Defect formation energy and maximum shift of a host atom of point defects in crystals that contain tellurium

This page collects calculated values of defect formation energy and maximum shift of a host atom for 14 point defects in crystals that contain tellurium. All calculations were carried out in SevenNet 0.13.0 with SevenNet-l3i5+D3(BJ).

```json
[
  {"crystal": "LiSbTe2", "crystal structure": "P-3m1", "defect": "Sb interstitial, cell of 37 atoms", "defect formation energy (eV)": 1.20, "max. shift of a host atom (Å)": 3.34},
  {"crystal": "BiSb3Te3S3", "crystal structure": "Cm", "defect": "Te interstitial, cell of 31 atoms", "defect formation energy (eV)": 0.92, "max. shift of a host atom (Å)": 1.48},
  {"crystal": "Zn6Te3Se2S", "crystal structure": "Pm", "defect": "Se interstitial, cell of 25 atoms", "defect formation energy (eV)": 1.45, "max. shift of a host atom (Å)": 1.15},
  {"crystal": "Sb2Te2Se", "crystal structure": "Cm", "defect": "O interstitial, cell of 31 atoms", "defect formation energy (eV)": -0.95, "max. shift of a host atom (Å)": 0.52},
  {"crystal": "Cd2TeSe", "crystal structure": "P-4m2", "defect": "Cd vacancy, cell of 31 atoms", "defect formation energy (eV)": 1.64, "max. shift of a host atom (Å)": 0.45},
  {"crystal": "Te", "crystal structure": "P3_121", "defect": "H interstitial, cell of 28 atoms", "defect formation energy (eV)": 0.62, "max. shift of a host atom (Å)": 0.41},
  {"crystal": "MgZnTe2", "crystal structure": "Pmn2_1", "defect": "Mg vacancy, cell of 31 atoms", "defect formation energy (eV)": 2.50, "max. shift of a host atom (Å)": 0.38},
  {"crystal": "W3MoTe4S4", "crystal structure": "P3m1", "defect": "S-on-W antisite (site 2 of 3), cell of 36 atoms", "defect formation energy (eV)": 2.43, "max. shift of a host atom (Å)": 0.30},
  {"crystal": "Sb4Te3Se3", "crystal structure": "C2/m", "defect": "Te vacancy (6-fold site), cell of 29 atoms", "defect formation energy (eV)": 1.11, "max. shift of a host atom (Å)": 0.29},
  {"crystal": "In4TeSe2S", "crystal structure": "P3m1", "defect": "Te vacancy, cell of 31 atoms", "defect formation energy (eV)": 1.48, "max. shift of a host atom (Å)": 0.24},
  {"crystal": "Cs2TeCl6", "crystal structure": "Fm-3m", "defect": "Te-on-Cl antisite, cell of 36 atoms", "defect formation energy (eV)": 2.17, "max. shift of a host atom (Å)": 0.24},
  {"crystal": "GaIn3Te2Se2", "crystal structure": "P3m1", "defect": "In-on-Te antisite (next to 3 Ga), cell of 32 atoms", "defect formation energy (eV)": 1.48, "max. shift of a host atom (Å)": 0.20},
  {"crystal": "Ga4TeSe2S", "crystal structure": "P3m1", "defect": "Se vacancy (site 1 of 2), cell of 31 atoms", "defect formation energy (eV)": 2.52, "max. shift of a host atom (Å)": 0.15},
  {"crystal": "WMoTeS3", "crystal structure": "P3m1", "defect": "Mo vacancy, cell of 23 atoms", "defect formation energy (eV)": 4.95, "max. shift of a host atom (Å)": 0.06}
]
```

The highest defect formation energy in the table belongs to the Mo vacancy in WMoTeS3 (4.95 eV), and the lowest to the O interstitial in Sb2Te2Se (-0.95 eV). The defect formation energies and maximum shifts of a host atom broadly run against each other: where the defect formation energy is higher, the maximum shift of a host atom is mostly smaller.

A case that does not fit is the comparison of the Mg vacancy in MgZnTe2 (defect formation energy 2.50 eV, maximum shift of a host atom 0.38 Å) with the In-on-Te antisite in GaIn3Te2Se2 (defect formation energy 1.48 eV, maximum shift of a host atom 0.20 Å), where the higher defect formation energy is accompanied by a larger maximum shift of a host atom. A mean defect formation energy of 0.57 eV is found for the 4 crystals that contain antimony, against 2.12 eV for all other entries.

The energies listed are those of neutral defects, taking the pure elements as the source and sink of the exchanged atoms.